Results for films with (100) faces: band gap, surface energy and electron affinity

Here are the band gap, surface energy and electron affinity of 13 films with (100) faces. None of these values is taken from experiment: each comes from my own PBEsol calculation in VASP.

| crystal | crystal structure | film | band gap (eV) | surface energy (J/m²) | electron affinity (eV) |
|---|---|---|---|---|---|
| Ga3Sb2As(100) | I-4m2 | 8.5 Å | 0.40 | 0.58 | 4.2 |
| Ba2CdAs2(100) | Cmc2_1 | 9.1 Å | 0.53 | 0.79 | 2.9 |
| PbTe(100) | NiAs type | 8.9 Å | 0.57 | 0.32 | 3.9 |
| Ga4InAs5(100) | I-4 | 9.1 Å | 0.84 | 0.93 | 4.1 |
| AlB2N3(100) | I-4m2 | 6.8 Å | 1.37 | 2.30 | 4.0 |
| Al2AsP(100) | Pmn2_1 | 7.9 Å | 1.69 | 0.79 | 4.0 |
| MgZn2O3(100) | Cmc2_1 | 14.6 Å | 1.72 | 1.09 | 4.7 |
| CsPbBr3(100) | I4/mcm | 4.1 Å | 1.87 | 0.21 | 4.0 |
| ZnCd2S3(100) | C2 | 6.0 Å | 1.95 | 0.48 | 4.0 |
| TiO2(100) | Pbcn | 6.8 Å | 2.55 | 1.29 | 5.3 |
| HfTiO4(100) | P-42_1m | 9.4 Å | 2.98 | 1.04 | 4.6 |
| BaIF(100) | P4/nmm | 13.8 Å | 3.76 | 0.36 | 1.4 |
| CsScF4(100) | I-4m2 | 12.2 Å | 5.47 | -0.10 | 2.3 |

In most cases, the crystal with the larger electron affinity also has the higher surface energy. Not every pair follows this. For Ga3Sb2As(100) the electron affinity is 4.2 eV and for AlB2N3(100) it is 4.0 eV, so Ga3Sb2As(100) has the larger electron affinity, yet the surface energy of Ga3Sb2As(100), 0.58 J/m², is lower than that of AlB2N3(100), 2.30 J/m².